# Calculated defect formation energy, outward shift of the neighbours and density of states near the Fermi level of point defects in crystals that contain iridium

The table below lists the defect formation energy, outward shift of the neighbours and density of states near the Fermi level of 10 point defects in crystals that contain iridium. All values were calculated with PBE in VASP.

| crystal | crystal structure | defect | defect formation energy (eV) | mean outward shift of neighbours (Å) | DOS within 0.4 eV of the Fermi level (states/eV per atom) |
|---|---|---|---|---|---|
| Rh3IrO8 | C2/m | Rh vacancy (site 2 of 2), cell of 23 atoms | 4.51 | 0.15 | 0.680 |
| Mg2GaIr4Sb | R-3m | Mg-on-Sb antisite, cell of 32 atoms | -1.98 | 0.02 | 0.199 |
| TiIr3O8 | P2/m | O vacancy (site 2 of 4), cell of 23 atoms | 3.39 | 0.01 | 0.447 |
| Ir2P | antifluorite | Ir vacancy, cell of 23 atoms | 0.69 | 0.01 | 0.425 |
| Al2PtIr | P4/mmm | Al-on-Pt antisite, cell of 32 atoms | 1.94 | -0.01 | 0.278 |
| PdIr2 | I4/mmm | Ir-on-Pd antisite, cell of 27 atoms | -0.21 | -0.02 | 1.231 |
| PtIrW2 | Pmm2 | Pt vacancy, cell of 31 atoms | 3.50 | -0.04 | 0.633 |
| Al4CuIrRu2 | Pmmm | Ir vacancy, cell of 31 atoms | 1.88 | -0.10 | 0.324 |
| Ti3IrSi4 | Pm | Ti vacancy (site 1 of 3), cell of 31 atoms | 1.86 | -0.15 | 0.559 |
| IrRuMo2O8 | Cmmm | O vacancy (next to 1 Ir and 2 Mo), cell of 23 atoms | 4.07 | -0.39 | 0.563 |

Knowing the outward shift of the neighbours of a crystal here does not tell you much about its density of states near the Fermi level.

For these defect energies, the defects are neutral and the atoms are exchanged with the pure elements.